**Results for single layers: minimum direct gap, electron affinity and ionisation energy**

Calculations with HSE06 in VASP 6.6.1 give the minimum direct gap, electron affinity and ionisation energy of 12 single layers, collected in the table. Prior relaxation of the structures used PBE+D3(BJ).

| crystal | minimum direct gap (eV) | electron affinity (eV) | ionisation energy (eV) |
|---|---|---|---|
| AlCl3 | 7.012 | 1.89 | 8.9 |
| Si3As2O9 | 6.791 | 1.06 | 7.8 |
| SrIF | 5.755 | 1.75 | 7.4 |
| CdI2 | 3.682 | 3.52 | 7.0 |
| BiI3 | 3.506 | 3.78 | 7.1 |
| Hg6Si2O7 | 3.271 | 3.15 | 6.4 |
| AgI | 3.123 | 3.23 | 6.4 |
| GaTe | 2.620 | 3.51 | 5.7 |
| Sc2Te3 | 1.892 | 4.50 | 5.6 |
| TiSe2 | 1.698 | 5.27 | 6.7 |
| Hf3TiS8 | 1.513 | 5.24 | 6.8 |
| ZrHf3Se8 | 1.165 | 4.85 | 6.0 |

The minimum direct gap spans from 1.165 eV for ZrHf3Se8 to 7.012 eV for AlCl3. In most cases, the minimum direct gap is smaller where the electron affinity is larger. Compared with Hg6Si2O7, CdI2 has a larger electron affinity, 3.52 eV against 3.15 eV, and nevertheless a larger minimum direct gap, 3.682 eV against 3.271 eV.